Calculated with SevenNet-l3i5 in SevenNet, the maximum shift of a host atom, defect formation energy and outward shift of the neighbours of 9 point defects in crystals that contain oxygen are collected in the table below.

```
crystal    crystal structure                                      defect  max. shift of a host atom (Å)  defect formation energy (eV)  mean outward shift of neighbours (Å)
Mg3ZnO4                Pm-3m         Zn-on-Mg antisite, cell of 32 atoms                            0.0                         2.807                                 0.025
KNaTiO3                 C2/c                Na vacancy, cell of 35 atoms                            0.2                         3.165                                 0.108
MgZnO2                  P3m1  O vacancy (next to 4 Zn), cell of 31 atoms                            0.3                         4.171                                -0.199
K2TaNbO6                  Pm   O vacancy (site 5 of 5), cell of 29 atoms                            0.3                         5.182                                 0.224
ZrHfTi2O8                I-4   O vacancy (site 1 of 2), cell of 23 atoms                            0.2                         5.551                                -0.090
LaScTa2O8                 Cm   O vacancy (site 4 of 8), cell of 23 atoms                            0.2                         5.934                                 0.164
La3YO6                  P3m1  La vacancy (site 1 of 3), cell of 29 atoms                            1.1                        12.097                                 0.382
La2O3                   Ia-3  La vacancy (site 1 of 2), cell of 39 atoms                            0.5                        12.244                                 0.402
Li2TaNbO6                 R3                Nb vacancy, cell of 39 atoms                            0.6                        16.364                                 0.231
```

In most cases, the crystals whose defect formation energy is higher also have a larger outward shift of the neighbours. One exception is the O vacancy in MgZnO2: its defect formation energy is higher than that of the Zn-on-Mg antisite in Mg3ZnO4 (4.171 eV against 2.807 eV), yet its outward shift of the neighbours is smaller (-0.199 Å against 0.025 Å). The largest outward shift of the neighbours in the table belongs to the La vacancy in La2O3 (0.402 Å), the smallest to the O vacancy in MgZnO2 (-0.199 Å). Outward shift of the neighbours averages 0.316 Å among the 3 crystals that contain lanthanum and 0.050 Å among the others.